Formation energy, mean nearest-neighbour distance and minimum optical phonon frequency for a set of crystals that contain nitrogen

All the values in the table below come from calculations, not measurements: revPBE+D3(BJ) in SIESTA 5.4.2 was used to work out the formation energy, mean nearest-neighbour distance and minimum optical phonon frequency of 6 crystals that contain nitrogen.

```
crystal  structure  formation energy (eV/atom)  mean nearest-neighbour distance (Å)  min. optical phonon at Γ (cm⁻¹)
Si3N4        I-43d                      -1.221                                 1.74                              270
ZnSiN2         R3m                      -0.658                                 1.78                              158
MgGeN2         R3m                      -0.532                                 1.89                              144
Ge3N4        I-43d                      -0.100                                 1.87                              135
MgSnN2         R3m                      -0.409                                 2.06                              117
Sn3N4       P6_3/m                       0.242                                 2.06                             -105
```

Broadly speaking, where the formation energy is higher, the minimum optical phonon frequency is lower. Compared with MgSnN2, Ge3N4 has the higher formation energy (-0.100 eV/atom against -0.409 eV/atom), yet its minimum optical phonon frequency of 135 cm⁻¹ is higher than the 117 cm⁻¹ of MgSnN2.

If you spot a negative frequency among the phonons below, do not treat it as an ordinary number. It marks an imaginary frequency, which shows that this arrangement of atoms is not stable.